Below, effective hole mass, effective electron mass and density for 7 crystals of four elements. All of it was calculated in VASP 6.6.1 at the PBE+D3(BJ) level.

```
crystal      structure  hole mass (mₑ)  electron mass (mₑ)  density (g/cm³)
ZrHfSi2O8         Amm2             1.4                0.39            5.655
ZrSnSe3S            Cm             0.4                0.79            5.388
ScSb3Te4Se2        R3m             0.3                0.36            6.148
LiPNF              R3m             1.6                0.58            2.656
Al4SbAs2P         Amm2             0.2                0.21            3.610
WMoTe2Se2           Pm             1.1                0.55            8.625
ZnCdSeS           P3m1             0.3                0.11            5.044
```

The density spans from LiPNF, at 2.656 g/cm³, to WMoTe2Se2, at 8.625 g/cm³. There is no clear pattern between density and effective electron mass across these crystals. The mean density is 6.301 g/cm³ for the 4 crystals that contain selenium and 3.974 g/cm³ for all the others.